Calculated Young's modulus, formation energy and bulk modulus for a set of crystals that contain nickel

UPET calculations with PET-OMat-S give the Young's modulus, formation energy and bulk modulus of the 15 crystals that contain nickel listed here.

| crystal | Young's modulus (GPa) | formation energy (eV/atom) | bulk modulus (GPa) |
|---|---|---|---|
| NiIrRu (P3m1) | 364.97 | 0.071 | 264.3 |
| Mn4Al4Co3NiSi4 (P-43m) | 256.41 | −0.448 | 204.0 |
| Fe3CoNi4 (Pm) | 250.36 | −0.009 | 161.3 |
| Mn2CoNi12Pt (I4/mmm) | 228.09 | −0.066 | 185.8 |
| Fe3NiP2 (Pmn2_1) | 221.36 | −0.490 | 211.1 |
| TiNi6Si3Ge3 (P-6m2) | 191.11 | −0.384 | 157.2 |
| Ni2Pd2SiGe (P4mm) | 146.84 | −0.557 | 170.3 |
| Co2Ni2Si7Sn (Fmm2) | 132.24 | −0.320 | 148.8 |
| Al2NiPt (Heusler) | 117.72 | −0.813 | 171.0 |
| TaNiSi2 (I4/mmm) | 109.21 | −0.178 | 163.6 |
| Ga2Ni3Sn2 (C2/m) | 107.79 | −0.262 | 90.4 |
| Zn4NiCu3 (I4/mmm) | 104.20 | −0.132 | 120.3 |
| Ni2SbAs (P-6m2) | 100.96 | −0.243 | 116.3 |
| Ni2TeCS2 (P2_1) | 82.40 | 0.189 | 76.0 |
| NiCuAgSn (Pmn2_1) | 57.94 | 0.000 | 110.9 |

Extremes of bulk modulus: NiIrRu at 264.3 GPa and Ni2TeCS2 at 76.0 GPa. Bulk modulus and Young's modulus tend to increase together across the table. Counter to this, the Young's modulus of Al2NiPt (117.72 GPa) is lower than that of Fe3CoNi4 (250.36 GPa), although Al2NiPt has the higher bulk modulus (171.0 GPa against 161.3 GPa). A mean bulk modulus of 116.7 GPa holds for the 3 crystals that contain tin, compared with 166.8 GPa for the others.

Some of these crystals exist only on paper, and calculations of this kind do not show whether all can be made.